For this exercise we take 6 crystals with the wurtzite structure and tabulate their density and volume per atom, values that were calculated with optPBE-vdW using VASP 6.6.1. The mean atomic mass is fixed by the formula, so it is not among the calculated results.

| crystal | density (g/cm³) | mean atomic mass (u) | volume per atom (Å³) |
|---|---|---|---|
| GaP | 3.966 | 50 | 21.08 |
| MgTe | 3.655 | 76 | 34.51 |
| CdS | 4.538 | 72 | 26.43 |
| GaAs | 4.987 | 72 | 24.08 |
| InAs | 5.242 | 95 | 30.05 |
| ZnS | 3.952 | 49 | 20.47 |

Of all the crystals in the table, MgTe has the largest volume per atom, 34.51 Å³, and ZnS the smallest, 20.47 Å³. As a rule, though not without exceptions, a larger volume per atom goes together with a higher mean atomic mass in this table. One exception is MgTe compared with InAs. Its volume per atom of 34.51 Å³ exceeds the 30.05 Å³ of InAs, while its mean atomic mass of 76 u is lower than the 95 u of InAs.